Calculations with PBE, run in VASP, supply the defect formation energy, density of states near the Fermi level and maximum shift of a host atom of the 9 point defects in crystals that contain copper in the table.

| crystal | crystal structure | defect | defect formation energy (eV) | DOS within 0.4 eV of the Fermi level (states/eV per atom) | max. shift of a host atom (Å) |
|---|---|---|---|---|---|
| CuIr2S4 | spinel | C interstitial, cell of 29 atoms | 2.83 | 0.3 | 1.401 |
| Al2CuRu | P4/mmm | C interstitial, cell of 33 atoms | 2.58 | 0.3 | 0.353 |
| Sc4Al2CuIr | R-3m | Al vacancy, +0.5% biaxial strain in the (0001) plane, cell of 31 atoms | 1.07 | 0.7 | 0.244 |
| Al3Cu2 | P-3m1 | Al-on-Cu antisite, cell of 30 atoms | 1.25 | 0.3 | 0.136 |
| CuPt | P4/mmm | Pt vacancy (next to 4 Cu and 8 Pt), cell of 23 atoms | 1.06 | 0.7 | 0.106 |
| SrHfCu2Sb4 | P4mm | Sr vacancy, cell of 31 atoms | 2.86 | 0.4 | 0.086 |
| Hf2Al3Cu | R-3m | Cu-on-Al antisite, cell of 24 atoms | 0.63 | 0.8 | 0.077 |
| AlNiCu | P3m1 | Al-on-Cu antisite, cell of 27 atoms | -0.66 | 0.6 | 0.057 |
| Cu | fcc | H interstitial, cell of 28 atoms | 0.46 | 0.3 | 0.039 |

Crystals with a larger maximum shift of a host atom tend to have a higher defect formation energy as well. The Al vacancy in Sc4Al2CuIr and the Sr vacancy in SrHfCu2Sb4 run against this trend: the Al vacancy in Sc4Al2CuIr has the larger maximum shift of a host atom (0.244 Å against 0.086 Å), yet its defect formation energy is lower, 1.07 eV against 2.86 eV. At the top of the range in maximum shift of a host atom stands the C interstitial in CuIr2S4 with 1.401 Å. At the bottom stands the H interstitial in Cu with 0.039 Å.

The defect energies refer to neutral defects, with atoms exchanged with the pure elements.